A table of minimum direct gap and formation energy for crystals that contain selenium

Here we look at 19 crystals that contain selenium. Their minimum direct gap and formation energy were calculated with PBEsol, using VASP, and are given in the table. The mean atomic mass column is simply worked out from each formula.

```
crystal,structure,minimum direct gap (eV),formation energy (eV/atom),mean atomic mass (u)
TlBiTeSe,R3m,0.18,-0.34,155.0
CdPb6Se7,R-3m,0.24,-0.53,136.3
HfPb2Se4,I4/mmm,0.17,-0.62,129.8
LaAuSe2,Pnnm,1.41,-1.22,123.5
MgZn3Hg2Se6,Cm,0.30,-0.59,91.3
La2Se2O,Pnma,1.61,-2.60,90.4
Ge4SnTe2Se3,I4mm,0.30,-0.19,90.1
Zn5Te2Se3,Imm2,0.77,-0.54,81.9
BaPSe3,P2_1/c,2.12,-1.03,81.0
Sn4Se5S3,Cm,0.25,-0.37,80.5
Ge6Te2Se3S,Pm,0.17,-0.18,80.0
Co2SbAsSe2,P2_1,0.57,-0.39,78.7
Mg2BeCd4Se7,R3m,0.96,-0.73,75.7
LaYAl2Se6,R32,0.66,-1.26,75.6
BeCd3Se2S2,Cmm2,1.29,-0.63,71.0
Na3CaLuSe4,P-43m,2.54,-1.20,66.7
Sc2AlGaSe6,Cm,0.49,-1.10,66.0
ZrSeO,half-Heusler,1.31,-1.52,62.1
Zn7Se2S5,R3m,1.39,-0.76,55.4
```

We split the table into the 4 crystals that contain tellurium and the others. The mean minimum direct gap is 0.35 eV for the first group and 1.02 eV for the second. Most of the time, the crystals whose minimum direct gap is larger are the ones whose formation energy is lower. Ge4SnTe2Se3 and HfPb2Se4 depart from this pattern. The minimum direct gap is larger for Ge4SnTe2Se3 (0.30 eV) than for HfPb2Se4 (0.17 eV), yet the formation energy of Ge4SnTe2Se3, at −0.19 eV/atom, is higher than the −0.62 eV/atom found for HfPb2Se4. Likewise, for Zn7Se2S5 and LaYAl2Se6 the minimum direct gap is larger for Zn7Se2S5 (1.39 eV against 0.66 eV), but the formation energy does not go along with it: −0.76 eV/atom for Zn7Se2S5 is higher than −1.26 eV/atom for LaYAl2Se6.